The table below lists the formation energy, lattice parameter c and volume per atom of 6 crystals of space group Pmc2_1 that contain nitrogen, all calculated with PET-OMAD-S+D3(BJ) in UPET.

| crystal | formation energy (eV/atom) | c (Å) | volume per atom (Å³) |
|---|---|---|---|
| GaAlN2 | -1.1179 | 5.068 | 10.732 |
| ScGaN2 | -1.2170 | 5.033 | 12.377 |
| GaInN2 | -0.3512 | 5.425 | 13.080 |
| InAlN2 | -0.7867 | 5.349 | 12.537 |
| AlBN2 | -1.2528 | 4.532 | 7.930 |
| YGaN2 | -1.1078 | 5.135 | 13.933 |

If you sort by volume per atom, YGaN2 comes out on top with 13.933 Å³ and AlBN2 at the bottom with 7.930 Å³. As a rough rule, crystals with a larger volume per atom here also tend to have a higher formation energy, though not in every case. ScGaN2 and GaAlN2 go against the trend. The volume per atom is larger for ScGaN2 (12.377 Å³ versus 10.732 Å³), but the formation energy of ScGaN2 (-1.2170 eV/atom) is lower than that of GaAlN2 (-1.1179 eV/atom). Although ScGaN2 and InAlN2 nearly match in volume per atom (12.377 Å³, 12.537 Å³), their formation energy values of -1.2170 eV/atom and -0.7867 eV/atom are clearly apart.